# Computed transverse speed of sound, mean nearest-neighbour distance and Poisson's ratio of selected crystals of space group P4mm

For 11 crystals of space group P4mm, the transverse speed of sound, mean nearest-neighbour distance and Poisson's ratio given below were obtained from PBEsol calculations performed in the unnamed code. It should be kept in mind that such calculations do not show whether every crystal listed can be made. Some have so far been described only on paper.

| crystal | transverse speed of sound (km/s) | mean nearest-neighbour distance (Å) | Poisson's ratio |
|---|---|---|---|
| TiNbCN | 5.4 | 2.153 | 0.24 |
| TiMoCN | 4.8 | 2.114 | 0.28 |
| ZrHfTi2N4 | 4.5 | 2.105 | 0.24 |
| TiAlRhRu | 3.6 | 2.595 | 0.29 |
| Ti2AlCu | 3.5 | 2.644 | 0.29 |
| NbCuRhRu | 2.9 | 2.611 | 0.34 |
| Ti2CuRh | 2.9 | 2.570 | 0.33 |
| TaAl3Rh2 | 2.9 | 2.562 | 0.32 |
| Ga2CoNi | 2.5 | 2.471 | 0.36 |
| Th2BiIO2 | 2.2 | 2.689 | 0.22 |
| ZnPdRuPb | 1.9 | 2.703 | 0.37 |

Crystals with a higher transverse speed of sound tend to have a smaller mean nearest-neighbour distance. Ti2AlCu and Ga2CoNi depart from this tendency. Ti2AlCu has the higher transverse speed of sound (3.5 km/s against 2.5 km/s), yet its mean nearest-neighbour distance (2.644 Å) is larger than that of Ga2CoNi (2.471 Å).